# Crystals with the wurtzite structure: minimum optical phonon frequency, Poisson's ratio, lattice parameter c and transverse speed of sound

For 8 crystals with the wurtzite structure I calculated the minimum optical phonon frequency, Poisson's ratio, lattice parameter c and transverse speed of sound with PET-OMat-S+D3(BJ), using UPET, and collected the results in the table below.

```
crystal,min. optical phonon at Γ (cm⁻¹),Poisson's ratio,c (Å),transverse speed of sound (km/s)
BN,459.3,0.118,4.2018,10.509
AlN,229.5,0.239,4.9718,6.146
GaN,143.1,0.228,5.2054,4.374
ZnO,96.2,0.355,5.2656,2.793
ZnSe,50.5,0.309,6.5645,2.270
CdS,40.4,0.376,6.7545,1.825
ZnTe,31.8,0.318,7.0602,1.898
CdTe,24.6,0.363,7.5508,1.459
```

The minimum optical phonon frequency ranges from 24.6 cm⁻¹ for CdTe up to 459.3 cm⁻¹ for BN. If you sort these crystals by lattice parameter c, you get exactly the reverse of the order by minimum optical phonon frequency, with no exceptions. If you take the 3 entries that contain nitrogen, their minimum optical phonon frequency averages 277.3 cm⁻¹. For the others the average is 48.7 cm⁻¹.